# Band gap, formation energy, density and mean nearest-neighbour distance of crystals that contain indium

The table lists the band gap, formation energy, density and mean nearest-neighbour distance of 14 crystals that contain indium, calculated with r2SCAN in VASP.

```
crystal,structure,band gap (eV),formation energy (eV/atom),density (g/cm³),mean nearest-neighbour distance (Å)
InPtRuSb,Cm,0.0,-0.26,11.46,2.6904
In4Cu3Sn,P4mm,0.0,0.11,8.11,2.8537
AlInO3,cubic perovskite,0.0,-2.14,6.39,1.9851
CsInSe,Cmcm,0.1,-0.59,4.60,3.0677
Al2In2SbAs2P,Pm,0.6,-0.42,4.63,2.4917
In6Br5Cl,C2/m,1.3,-0.82,5.07,3.3703
Ga3In5Te8,C2,0.4,-0.36,5.85,2.7737
KIn2SbC,P4mm,0.0,0.41,4.73,2.5895
In2Se3,R-3c,0.0,-0.64,5.99,2.7016
Al2GaIn3As6,Pm,0.7,-0.46,4.97,2.4974
InPd2,Pnma,0.0,-0.56,10.93,2.7357
InAu3BiSb,Cmme,0.0,-0.07,11.99,2.8142
In4Au3Sn2,P3m1,0.0,-0.23,9.80,2.8580
InNi4Ge3,Im-3m,0.0,0.02,8.86,2.5849
```

The highest density belongs to InAu3BiSb (11.99 g/cm³), the lowest density to CsInSe (4.60 g/cm³). In most cases, a crystal whose band gap is larger has a lower density. In6Br5Cl and CsInSe run against this tendency. In6Br5Cl has the larger band gap, 1.3 eV against 0.1 eV, but its density, 5.07 g/cm³, is higher than the 4.60 g/cm³ of CsInSe. Of the crystals in the table, 3 contain aluminium. Their mean density is 5.33 g/cm³, against 7.94 g/cm³ for the remaining ones. It should be kept in mind that these calculations do not decide whether all of the crystals can be made, and that some exist only on paper.